# Crystals of space group P6/mmm: volume per atom and minimum optical phonon frequency

The table lists the volume per atom and minimum optical phonon frequency of 15 crystals of space group P6/mmm, calculated with r2SCAN in the unnamed code.

```
crystal	volume per atom (Å³)	min. optical phonon at Γ (cm⁻¹)
TiB2	8.511	519
MoB2	8.736	285
MgB2	9.549	343
Li3N	10.877	-30
ThNi2H2	11.303	117
ThCu2H2	12.259	-107
LaRh3Si2	16.597	62
InNi	17.019	77
LaH2F	17.606	61
InFe	18.602	56
FeSb	18.947	66
LaCd2	26.802	74
LiHgSi12	28.981	-148
Pb2Bi	31.264	-41
WSe3	32.174	-96
```

A larger volume per atom is mostly accompanied by a lower minimum optical phonon frequency. For LaCd2 and ThCu2H2 the trend does not hold: LaCd2 has the larger volume per atom (26.802 Å³, 12.259 Å³ for ThCu2H2), and its minimum optical phonon frequency of 74 cm⁻¹ is higher than the -107 cm⁻¹ of ThCu2H2. Another exception concerns InNi and Li3N. Although InNi has the larger volume per atom of the two (17.019 Å³ against 10.877 Å³), the minimum optical phonon frequency of InNi is higher (77 cm⁻¹ against -30 cm⁻¹). Mean volume per atom: 8.932 Å³ for the 3 crystals that contain boron, 20.203 Å³ for the rest. Convention: imaginary phonon frequencies appear as negative numbers in the table. Any such value signals that the structure is not stable as given.